# Computed maximum gap near the Fermi level and outward shift of the neighbours for a set of point defects in crystals that contain phosphorus

This table collects the calculated maximum gap near the Fermi level and outward shift of the neighbours of 11 point defects in crystals that contain phosphorus. The unnamed code serves for all calculations, which use r2SCAN.

| crystal | crystal structure | defect | max. gap near the Fermi level (eV) | mean outward shift of neighbours (Å) |
|---|---|---|---|---|
| Li6PBrO5 | F-43m | P vacancy, cell of 51 atoms | 4.04 | −0.12 |
| Ga6Sb2AsP3 | C2 | As-on-Sb antisite, cell of 48 atoms | 0.80 | −0.13 |
| Al2InAs2P | P3m1 | P-on-As antisite (next to 3 Al and 1 In), cell of 54 atoms | 1.82 | −0.06 |
| Ga2InP3 | P6_3mc | In-on-Ga antisite (site 2 of 2), cell of 36 atoms | 1.28 | 0.14 |
| NaSrIn3P4 | P-43m | P-on-In antisite, cell of 36 atoms | 0.26 | −0.19 |
| SnPS3 | Pc | Sn vacancy (9-fold site), cell of 39 atoms | 1.38 | 0.04 |
| Ga5As4P | Cm | P-on-As antisite (site 2 of 4), cell of 30 atoms | 1.23 | −0.06 |
| GaIn2P3 | P3m1 | In-on-Ga antisite (site 2 of 2), cell of 36 atoms | 1.04 | 0.14 |
| In7As5P2 | R3m | As-on-P antisite (site 2 of 2), cell of 42 atoms | 0.28 | 0.06 |
| Al2GaAs2P | P3m1 | P-on-Ga antisite, cell of 24 atoms | 0.33 | 0.06 |
| GaIn3P4 | Amm2 | P-on-Ga antisite, cell of 32 atoms | 0.34 | 0.03 |

In this set, the outward shift of the neighbours does not follow the maximum gap near the Fermi level in any evident way. The largest maximum gap near the Fermi level belongs to the P vacancy in Li6PBrO5 (4.04 eV) and the smallest maximum gap near the Fermi level to the P-on-In antisite in NaSrIn3P4 (0.26 eV).